For 7 crystals of space group R-3, elastic constant C13, bulk modulus and Poisson's ratio were calculated with SevenNet-0 using SevenNet 0.13.0. The results are tabulated below.

| crystal | C13 (GPa) | bulk modulus (GPa) | Poisson's ratio |
|---|---|---|---|
| BePdF6 | 43.72 | 51.16 | 0.2560 |
| La2HfPbO6 | 34.33 | 83.23 | 0.3037 |
| La2ZrPbO6 | 40.59 | 89.47 | 0.3068 |
| SiPbB2O6 | 89.94 | 126.55 | 0.3110 |
| La2TiPbO6 | 44.53 | 97.37 | 0.3347 |
| TaNbAg2O6 | 132.31 | 165.17 | 0.3539 |
| Hf3Au4 | 130.84 | 152.56 | 0.4411 |

The Poisson's ratio and the bulk modulus largely follow each other: a higher Poisson's ratio usually comes with a higher bulk modulus. One exception is La2TiPbO6 compared with SiPbB2O6: its Poisson's ratio is higher (0.3347 against 0.3110), but its bulk modulus is lower (97.37 GPa against 126.55 GPa). Of the crystals listed, TaNbAg2O6 has the highest bulk modulus (165.17 GPa) and BePdF6 the lowest bulk modulus (51.16 GPa). Averaged over the 3 crystals that contain lanthanum, the bulk modulus is 90.02 GPa. For the rest it is 123.86 GPa.